The table lists the surface energy and mean nearest-neighbour distance of 10 films that contain silicon, calculated at the PET-OMat-S level with UPET 0.3.1.

| crystal | crystal structure | film | surface energy (J/m²) | mean nearest-neighbour distance (Å) |
|---|---|---|---|---|
| Si3Ge4Sn2C(010) | Cm | 5.8 Å | 0.640 | 2.27 |
| TiSiO4(100) | Cmmm | 9.4 Å | 0.744 | 1.79 |
| SiO2(100) | P4_2/mnm | 6.4 Å | 1.006 | 1.74 |
| YVSi2(010) | Pmc2_1 | 10.8 Å | 1.174 | 2.54 |
| HfTiSi2Ge2(110) | F222 | 6.5 Å | 1.428 | 2.51 |
| NiPtSiGe(010) | Pmc2_1 | 11.8 Å | 1.504 | 2.36 |
| CoPtSiGe(100) | Pmn2_1 | 7.0 Å | 1.540 | 2.31 |
| ScNbSi2(100) | Pmn2_1 | 3.7 Å | 1.695 | 2.53 |
| W2Si3Ge(010) | Amm2 | 9.2 Å | 1.853 | 2.56 |
| TaSiAs(100) | P4/nmm | 8.7 Å | 1.928 | 2.59 |

Among the crystals considered, TaSiAs(100) has the highest surface energy (1.928 J/m²), while Si3Ge4Sn2C(010) has the lowest (0.640 J/m²). With some exceptions, the crystals with a larger mean nearest-neighbour distance also show a higher surface energy. A counterexample is given by YVSi2(010) and CoPtSiGe(100). With a mean nearest-neighbour distance of 2.54 Å, YVSi2(010) exceeds CoPtSiGe(100) (2.31 Å) in this respect, but its surface energy, 1.174 J/m², is lower than the 1.540 J/m² found for CoPtSiGe(100). A similar mean nearest-neighbour distance does not imply a similar surface energy, as the case of YVSi2(010) (2.54 Å, 1.174 J/m²) and ScNbSi2(100) (2.53 Å, 1.695 J/m²) shows.